Calculated formation energy and lattice parameter a of crystals with the wurtzite structure

This table brings together the formation energy and lattice parameter a of 8 crystals with the wurtzite structure. The numbers come from calculations with SevenNet-l3i5 in SevenNet. The mean atomic mass in the table is not a calculated result but follows directly from each formula.

```
crystal  mean atomic mass (u)  formation energy (eV/atom)  a (Å)
MgO                        20                       -2.62  3.324
ZnS                        49                       -0.81  3.850
NbN                        53                       -0.73  3.197
ZnSe                       72                       -0.71  4.052
ZnTe                       96                       -0.48  4.369
BP                         21                       -0.42  3.197
GaAs                       72                       -0.34  4.063
SiC                        20                       -0.27  3.093
```

ZnTe stands out with the largest lattice parameter a in the table (4.369 Å), and SiC has the smallest lattice parameter a (3.093 Å). As a rule, though not without exceptions, a crystal with a larger lattice parameter a in this table also has a higher mean atomic mass.

Not every crystal fits, though. MgO has a lattice parameter a of 3.324 Å against 3.197 Å for NbN, but its mean atomic mass, at 20 u, is lower than the 53 u of NbN. In the series ZnS 3.850 Å, ZnSe 4.052 Å, ZnTe 4.369 Å, only one element changes, moving down its group, and the lattice parameter a rises at every step.